Values of mean nearest-neighbour distance and surface energy for films that contain copper

For 16 films that contain copper, the mean nearest-neighbour distance and surface energy were computed with PET-OMat-S using UPET 0.3.1, and the results are given in the table.

| crystal | crystal structure | film | mean nearest-neighbour distance (Å) | surface energy (J/m²) |
|---|---|---|---|---|
| CsRb3CuIrC4(11-20) | P3m1 | 10.9 Å | 2.116 | 0.214 |
| CuAg2Sb(010) | Pmn2_1 | 10.3 Å | 2.760 | 0.316 |
| CoCuAs4(110) | P-1 | 8.7 Å | 2.335 | 0.365 |
| GaCuS2(110) | I-42d | 7.6 Å | 2.250 | 0.417 |
| CuSn(10-10) | NiAs type | 14.6 Å | 2.613 | 0.686 |
| Cu2As(100) | P4/nmm | 3.7 Å | 2.438 | 0.744 |
| Cu2AgSn(100) | Ama2 | 4.4 Å | 2.638 | 0.797 |
| AlCuAg2(100) | I-4m2 | 7.7 Å | 2.703 | 1.083 |
| Zn2NiCu(110) | Pmmm | 6.3 Å | 2.529 | 1.202 |
| AlCu(11-20) | R-3m | 7.0 Å | 2.548 | 1.230 |
| ScInCu(11-20) | P6_3/mmc | 6.7 Å | 2.734 | 1.279 |
| ZnNi2Cu(110) | Heusler | 4.0 Å | 2.461 | 1.614 |
| Cu5Ir(100) | C2/m | 12.5 Å | 2.558 | 1.617 |
| Cu2Pt(100) | I4/mmm | 6.9 Å | 2.505 | 1.809 |
| NiCu(110) | P4/mmm | 3.5 Å | 2.421 | 2.000 |
| CoNiCu(11-20) | P3m1 | 6.3 Å | 2.396 | 2.183 |

At 2.760 Å, CuAg2Sb(010) has the largest mean nearest-neighbour distance in the table, and CsRb3CuIrC4(11-20), at 2.116 Å, has the smallest. A trend linking the surface energy to the mean nearest-neighbour distance cannot be discerned among these values.